**Densities of states near the Fermi level for a set of crystals of space group P-6m2**

Below are densities of states near the Fermi level for 9 crystals of space group P-6m2. These are calculated values, obtained with LDA in GPAW 26.7.0 with local orbitals. Relaxation of the structures was done earlier with rev-vdW-DF2, not with the method used here. The mean atomic mass needs no calculation. It is fixed by the formula.

```
crystal,DOS within 0.2 eV of the Fermi level (states/eV per atom),mean atomic mass (u)
BeAg2SiC2,0.276,46.14
In2SbBr,0.298,107.83
HfMoTe4,0.301,130.81
TiMoTe4,0.362,109.04
VMoS4,0.520,45.86
ReWTe4,0.565,146.74
ReWS4,0.612,83.05
ReWSe4,0.624,114.32
TiReS4,0.705,60.39
```

No clear link between the mean atomic mass and the density of states near the Fermi level is seen here.